## Crystals that contain silver: volume per atom, minimum optical phonon frequency and elastic constant C13

Here we look at 15 crystals that contain silver. The table shows their volume per atom, minimum optical phonon frequency and elastic constant C13. We calculated these values with MACE-MPA-0, using MACE.

```
crystal     structure  volume per atom (Å³)  min. optical phonon at Γ (cm⁻¹)  C13 (GPa)
KAg3O2          P-3m1                 23.49                              -36         10
GaAgHg2Te4      I-42m                 34.57                               27         30
AgAuPb4          I422                 26.88                               34         38
MgCd2Ag4Sn       R-3m                 19.79                               33         40
Al6CoAg         P-6m2                 15.86                              -93         42
NaAg7O4          R-3m                 19.07                              -42         52
LiTaNbAgO6         R3                 12.04                               67         63
Al2CuAg           R3m                 15.55                               72         67
InNi2Ag         P-6m2                 16.66                               42         72
NiAg2Ru           R3m                 15.14                               53         73
NaLu2AgO4       I-4m2                 13.47                               41         75
Ni3Ag3Sn2       P-6m2                 16.13                               69         81
YAgO2           P-6m2                 16.30                               64         90
Nb3CoAgMo3         R3                 16.14                               98        150
TiCo2Ag        P4/mmm                 13.29                              114        161
```

Let us start with the minimum optical phonon frequency. TiCo2Ag has the highest minimum optical phonon frequency in the table, at 114 cm⁻¹. Al6CoAg has the lowest, at -93 cm⁻¹. Now compare the elastic constant C13 with the minimum optical phonon frequency. Crystals with a higher elastic constant C13 mostly have a higher minimum optical phonon frequency as well. This is a tendency, not a strict rule. Be careful with this trend. For NaLu2AgO4, the elastic constant C13 is 75 GPa and the minimum optical phonon frequency is 41 cm⁻¹. For LiTaNbAgO6, the elastic constant C13 is 63 GPa and the minimum optical phonon frequency is 67 cm⁻¹. Here the higher elastic constant C13 comes with a minimum optical phonon frequency that is lower. The table lists the phonon frequencies. By convention, an imaginary frequency is written as a negative number. Whenever one appears, the structure cannot be stable in this form.